**Crystals of space group R-3m: minimum direct gaps**

This exercise uses 7 crystals of space group R-3m. Their minimum direct gaps come from calculations with LDA in Quantum ESPRESSO. All structures were first relaxed. This was done with r2SCAN. The mean atomic mass was worked out from the formula. It is not a result of the calculations.

```
crystal,minimum direct gap (eV),mean atomic mass (u)
TaAgN2,1.123,79
Sc4InN5,1.289,36
YSc2InN4,1.479,44
Sc4Al3N7,1.532,26
CsBiF4,4.557,70
RbBiF4,4.598,62
KBiF4,4.617,54
```

In this table, knowing the minimum direct gap does not tell us much about the mean atomic mass. Consider KBiF4 4.617 eV, RbBiF4 4.598 eV, CsBiF4 4.557 eV. Only one element is replaced, by the next one down the group. The minimum direct gap goes down every time.

The minimum direct gap ranges from 1.123 eV for TaAgN2 to 4.617 eV for KBiF4. The mean minimum direct gap is 4.591 eV for the 3 crystals that contain fluorine. For the others it is 1.356 eV.